# On the mean nearest-neighbour distance, formation energy, density of states near the Fermi level and density of crystals of four elements

The table below lists the mean nearest-neighbour distance, formation energy, density of states near the Fermi level and density of 12 crystals of four elements, as they were calculated with RPBE in the unnamed plane-wave code.

```
crystal,mean nearest-neighbour distance (Å),formation energy (eV/atom),DOS within 0.2 eV of the Fermi level (states/eV per atom),density (g/cm³)
KTi2TaO6 (P4mm),2.0097,-2.4326,0.24,4.5
Ba2FeMoO6 (Fm-3m),2.1740,-2.1114,0.22,6.3
Ba2CoMoO6 (Fm-3m),2.1649,-2.0263,0.49,6.3
TiWCO (R3m),2.1054,-0.9885,0.26,9.8
Ti3Co3SiGe2 (P-6),2.4385,-0.6162,0.81,6.6
TiWCN (R3m),2.1460,-0.5860,0.34,10.4
TiWPC (R3m),2.2430,-0.5097,0.55,8.8
TiWBC (R3m),2.2030,-0.4587,0.39,9.7
Ta3Co3SiGe2 (P-6),2.4606,-0.3944,0.78,11.6
Mg2Co3Ni3C2 (P-4m2),2.0650,-0.1051,0.66,6.3
CoCuSbP (P3m1),2.3941,-0.0457,0.55,6.9
Li2Co3Ni3C2 (P-4m2),2.0339,-0.0218,0.72,6.1
```

As a tendency, the formation energy increased along with the density of states near the Fermi level across the table. One exception was Ti3Co3SiGe2: its density of states near the Fermi level was higher than that of CoCuSbP (0.81 states/eV per atom against 0.55 states/eV per atom), yet its formation energy, −0.6162 eV/atom, was lower than the −0.0457 eV/atom of CoCuSbP.

The density of states near the Fermi level ranged from 0.22 states/eV per atom for Ba2FeMoO6 to 0.81 states/eV per atom for Ti3Co3SiGe2. Splitting the table into the 6 crystals that contain cobalt and the rest gave mean values of the density of states near the Fermi level of 0.67 states/eV per atom and 0.33 states/eV per atom, respectively.